Maximum zone-centre phonon frequency without LO shift and mean nearest-neighbour distance in crystals of four elements, calculated values

The table holds 14 crystals of four elements. It lists their maximum zone-centre phonon frequency without LO shift and mean nearest-neighbour distance. SevenNet was used to compute these with SevenNet-0+D3(BJ). The mean atomic mass is a property of the formula. The calculations do not produce it.

| crystal | max. phonon at Γ, no LO shift (cm⁻¹) | mean atomic mass (u) | mean nearest-neighbour distance (Å) |
|---|---|---|---|
| KLiMn3O6 (C2) | 581.5 | 27.90 | 2.02 |
| Na2CeYSe4 (C2/m) | 183.9 | 73.86 | 2.90 |
| Ba3ZrHf2O9 (P-3m1) | 777.9 | 66.95 | 2.27 |
| KScHf2O6 (Amm2) | 802.0 | 53.70 | 2.10 |
| Zn5Pb2Te6S (R3m) | 263.9 | 109.93 | 2.66 |
| In4TeSe2S (P3m1) | 248.6 | 97.11 | 2.67 |
| ScTaPb2O6 (P4/mmm) | 755.9 | 73.63 | 2.15 |
| ZrAl2PbO6 (P4/mmm) | 871.4 | 44.84 | 1.99 |
| Al2GaInS6 (R3) | 375.0 | 43.09 | 2.39 |
| BaAl2SnO6 (R32) | 744.9 | 40.60 | 2.01 |
| TiSnPb2O6 (P4/mmm) | 741.8 | 67.70 | 2.15 |
| La4GaAgO8 (C2/m) | 611.4 | 61.52 | 2.13 |
| CaHf2SnO6 (Amm2) | 761.6 | 61.18 | 2.07 |
| Sr2ZrHfO6 (Amm2) | 785.3 | 54.09 | 2.18 |

Na2CeYSe4 has the largest mean nearest-neighbour distance in the table, at 2.90 Å. ZrAl2PbO6 has the smallest, at 1.99 Å. The mean atomic mass mostly grows with the mean nearest-neighbour distance. A few crystals may break this pattern. An exception: Al2GaInS6 has a mean nearest-neighbour distance of 2.39 Å, above the 2.13 Å of La4GaAgO8. Its mean atomic mass, 43.09 u, is lower than the 61.52 u of La4GaAgO8.